Results for point defects in crystals that contain platinum: density of states near the Fermi level and substitution energy

Each row below is one of 14 point defects in crystals that contain platinum, with its density of states near the Fermi level and substitution energy as calculated by the unnamed code using r2SCAN.

| crystal | crystal structure | defect | DOS within 0.4 eV of the Fermi level (states/eV per atom) | substitution energy (eV) |
|---|---|---|---|---|
| Pt2Si3Sn2C3 | P3m1 | B-doped, cell of 40 atoms | 0.219 | 0.6 |
| CoNiPt2Si4 | Pm | Cu-doped, cell of 32 atoms | 0.251 | 1.3 |
| PdPtGe | Pm | In-doped, cell of 27 atoms | 0.251 | 0.1 |
| CoPtO2 | R-3m | Zn-doped, cell of 28 atoms | 0.260 | 0.3 |
| PtSi | Pnma | Zr-doped, cell of 32 atoms | 0.281 | 0.8 |
| BaPtSi3 | I4mm | Rb-doped, cell of 25 atoms | 0.315 | 2.3 |
| AlPt2 | Pnma | Zn-doped, cell of 24 atoms | 0.350 | 1.3 |
| YGa3Pt | I-4m2 | Zn-doped, cell of 25 atoms | 0.396 | 0.4 |
| In2Pt | antifluorite | Ge-doped, cell of 24 atoms | 0.401 | 0.6 |
| MgPt5P | P4/mmm | Ag-doped, cell of 28 atoms | 0.472 | 3.1 |
| LaGa2PtIr | Cmme | Sn-doped, cell of 30 atoms | 0.506 | 0.7 |
| TiPt3 | Cu3Au type | Mo-doped, cell of 32 atoms | 0.625 | 3.3 |
| AgPt3 | Cu3Au type | Fe-doped, cell of 32 atoms | 0.811 | -1.1 |
| Pt | fcc | Lu-doped, cell of 36 atoms | 1.328 | -4.2 |

The density of states near the Fermi level does not follow the substitution energy in any obvious pattern within this set. Of the crystals in the table, 4 contain silicon. Their mean density of states near the Fermi level is 0.267 states/eV per atom, while the rest average 0.540 states/eV per atom. Defect energies are given for neutral defects, with atoms exchanged with the pure elements.